Crystals of the CdI2 type: lattice parameter a and density of states near the Fermi level

I calculated the lattice parameter a and density of states near the Fermi level of 17 crystals of the CdI2 type with LDA in SIESTA, and the results are in the table below.

| crystal | a (Å) | DOS within 0.2 eV of the Fermi level (states/eV per atom) |
|---|---|---|
| CuPt2 | 2.69 | 0.957 |
| Al2Cu | 2.80 | 0.264 |
| V2N | 2.84 | 0.529 |
| Ag2F | 2.91 | 0.121 |
| TaO2 | 2.99 | 0.672 |
| Nb2C | 3.10 | 0.502 |
| Se2C | 3.10 | 0.569 |
| MoTe2 | 3.48 | 0.367 |
| TaTe2 | 3.64 | 0.574 |
| NbTe2 | 3.65 | 0.670 |
| CoTe2 | 3.72 | 0.541 |
| ZnSe2 | 3.78 | 0.665 |
| ZrTe2 | 3.87 | 0.324 |
| RhTe2 | 3.89 | 0.552 |
| IrTe2 | 3.92 | 0.583 |
| PdTe2 | 4.03 | 0.478 |
| AgW2 | 4.56 | 0.669 |

AgW2 has the largest lattice parameter a in the table, 4.56 Å, and CuPt2 the smallest, 2.69 Å. In this table, the lattice parameter a and the density of states near the Fermi level are not related in any clear way.